We calculated the change in volume per atom, substitution energy and distance to the site's neighbours of 10 scandium-doped crystals with PBE+D3(BJ) in VASP and list the results below.

```
crystal    crystal structure                                                                defect  change in volume (%)  substitution energy (eV)  mean distance to neighbours (Å)
MoSnS4                 P-6m2    Sc-doped, −2% biaxial strain in the (0001) plane, cell of 24 atoms                   1.0                    -3.709                            2.512
BiSb3Te6                  Cm                                            Sc-doped, cell of 30 atoms                  -0.4                    -2.589                            2.948
TiPtSe4                P-3m1                                            Sc-doped, cell of 24 atoms                   1.1                    -1.063                            2.661
TiMoSe2S2              P-6m2                                            Sc-doped, cell of 24 atoms                   1.3                    -0.110                            2.514
HfSe2              CdI2 type  Sc-doped, −1.5% biaxial strain in the (0001) plane, cell of 27 atoms                  -1.0                    -0.082                            2.671
Zr2HfSe6               P-3m1                                            Sc-doped, cell of 36 atoms                  -1.2                    -0.018                            2.678
WMoSe2S2                P3m1                                            Sc-doped, cell of 24 atoms                   2.1                     0.306                            2.549
Mo2Se3S                 P3m1                                            Sc-doped, cell of 24 atoms                   1.6                     0.340                            2.591
WMo3S8                  Pmm2                                            Sc-doped, cell of 24 atoms                   2.1                     0.705                            2.479
LaBr2               P6_3/mmc                                            Sc-doped, cell of 24 atoms                  -2.7                     0.758                            2.782
```

The change in volume per atom broadly decreases as the distance to the site's neighbours increases across the table. One departure from this trend concerns Sc-doped Mo2Se3S and Sc-doped MoSnS4. Although the distance to the site's neighbours of Sc-doped Mo2Se3S is larger (2.591 Å versus 2.512 Å), its change in volume per atom is larger (1.6 % versus 1.0 %). Of the crystals listed, 5 contain sulfur. Their change in volume per atom averages 1.6 %, that of the others -0.8 %. The distance to the site's neighbours is 2.661 Å for Sc-doped TiPtSe4 and 2.671 Å for Sc-doped HfSe2, nearly equal, whereas the change in volume per atom is clearly different at 1.1 % and -1.0 % respectively.

Energies are for neutral defects, with the pure elements as the source and sink of exchanged atoms.